**Calculated maximum gap near the Fermi level and distance to the site's neighbours of point defects in crystals that contain indium**

For 16 point defects in crystals that contain indium, the maximum gap near the Fermi level and distance to the site's neighbours listed here were obtained from calculations with r2SCAN, carried out in VASP.

```
crystal      crystal structure                             defect  max. gap near the Fermi level (eV)  mean distance to neighbours (Å)
InBi2SbTe6                   –  Sn-doped, sheet, cell of 20 atoms                                 0.2                            3.086
Al3InSb2AsP               Pmm2         Te-doped, cell of 32 atoms                                 0.9                            2.787
InCuSe2                  I-42d         Ca-doped, cell of 32 atoms                                 0.2                            2.784
AlIn2As3                  Imm2         Hg-doped, cell of 30 atoms                                 0.6                            2.630
In5As2P3                    Cm                             25% Si                                 0.5                            2.583
Al3InP4                  P-4m2         Sn-doped, cell of 32 atoms                                 1.7                            2.566
YScInN3                   C2/m                             25% Cd                                 1.7                            2.485
Ga2In3As3P2                R3m                           11.1% Si                                 0.4                            2.463
Ga3InAs4                 P-43m                           6.25% Si                                 0.5                            2.433
AlGaIn2As4               P-42m         Si-doped, cell of 32 atoms                                 0.7                            2.409
InAgS2                   I-42d                           12.5% Zn                                 0.7                            2.388
Y2Sc2InN5                  R3m         Pb-doped, cell of 40 atoms                                 0.8                            2.361
Ga2InBP4                  Pmm2                           12.5% Zn                                 0.6                            2.313
Y2Sc5InN8                 Cmmm                           16.7% Zr                                 0.9                            2.235
AlIn5N6                     R3                            16.7% O                                 0.2                            2.164
AlGa2In3N6                P3m1         Sn-doped, cell of 36 atoms                                 0.3                            2.105
```

At the upper end of the range in distance to the site's neighbours stands Sn-doped InBi2SbTe6, with 3.086 Å. At the lower end stands Sn-doped AlGa2In3N6, with 2.105 Å. The values of the maximum gap near the Fermi level and those of the distance to the site's neighbours vary independently of one another, as far as this table shows. Taking separately the 5 crystals that contain nitrogen, one obtains a mean distance to the site's neighbours of 2.270 Å. The remaining crystals give 2.586 Å.